Crystals of two elements: density, Fermi velocity and density of states near the Fermi level from calculations

For 15 crystals of two elements we calculated the density, Fermi velocity and density of states near the Fermi level with AM05 in SIESTA, and the table collects the results. The column with the mean atomic mass needs no calculation at all. You can read it off the formula.

\begin{tabular}{lrrrrr}
\hline
crystal & structure & density (g/cm³) & mean Fermi velocity (×10⁵ m/s) & DOS within 0.2 eV of the Fermi level (states/eV per atom) & mean atomic mass (u) \\
\hline
NbAl2 & fluorite & 4.1 & 3.84 & 1.08 & 49 \\
TiRh & R-3m & 8.4 & 4.20 & 1.00 & 75 \\
CoSi & CsCl type & 6.9 & 2.59 & 0.94 & 44 \\
Hf2Hg & I4/mmm & 15.0 & 3.84 & 0.76 & 186 \\
YAu & CsCl type & 10.8 & 6.17 & 0.60 & 143 \\
CuO & P4\_2/mmc & 6.2 & 3.05 & 0.54 & 40 \\
NiCu3 & Cmmm & 9.4 & 5.48 & 0.51 & 62 \\
AgSn3 & P-3m1 & 8.0 & 9.69 & 0.47 & 116 \\
TiPt3 & Cu3Au type & 17.9 & 2.71 & 0.38 & 158 \\
Al3Cu & I4/mmm & 4.1 & 12.73 & 0.34 & 36 \\
Al3Ag & I4/mmm & 4.8 & 13.33 & 0.33 & 47 \\
LiBi & P4/mmm & 7.6 & 13.66 & 0.33 & 108 \\
Cu3Au & Cu3Au type & 12.6 & 8.85 & 0.29 & 97 \\
InAg3 & I4/mmm & 10.2 & 13.25 & 0.28 & 110 \\
CdAu & CsCl type & 14.0 & 16.36 & 0.23 & 155 \\
\hline
\end{tabular}

Roughly speaking, the crystals with the higher density of states near the Fermi level are the ones with the lower Fermi velocity, though there are exceptions. Not every pair fits. For TiRh the density of states near the Fermi level is 1.00 states/eV per atom and for TiPt3 it is 0.38 states/eV per atom, so TiRh is ahead there. Its Fermi velocity, however, is higher: 4.20 ×10⁵ m/s for TiRh, 2.71 ×10⁵ m/s for TiPt3.